For 10 crystals that contain oxygen, the band gaps below were calculated with PBE+SOC using SIESTA. Structures had been relaxed with PBE before these calculations. Unlike the other columns, the mean atomic mass comes from the formula alone.

| crystal | mean atomic mass (u) | band gap (eV) |
|---|---|---|
| NaLiSO (P3m1) | 19 | 0.154 |
| TiO2 (I4_1/amd) | 27 | 2.068 |
| RbLiSO (P3m1) | 35 | 0.800 |
| SrTiO3 (cubic perovskite) | 37 | 1.770 |
| Sr2ZrTiO6 (Fm-3m) | 41 | 2.336 |
| GeSnO4 (P-4m2) | 43 | 0.540 |
| ZrSnO4 (P-4m2) | 46 | 1.684 |
| CsLiSO (P3m1) | 47 | 0.863 |
| Mg2ZnHgO4 (P4mm) | 47 | 0.000 |
| KHf2BiO6 (Amm2) | 70 | 2.922 |

The largest band gap belongs to KHf2BiO6 (2.922 eV), the smallest band gap to Mg2ZnHgO4 (0.000 eV). The mean atomic mass and the band gap show no clear relation in this table. Averaged over the 3 crystals that contain titanium, the band gap is 2.058 eV. Over the others it is 0.995 eV.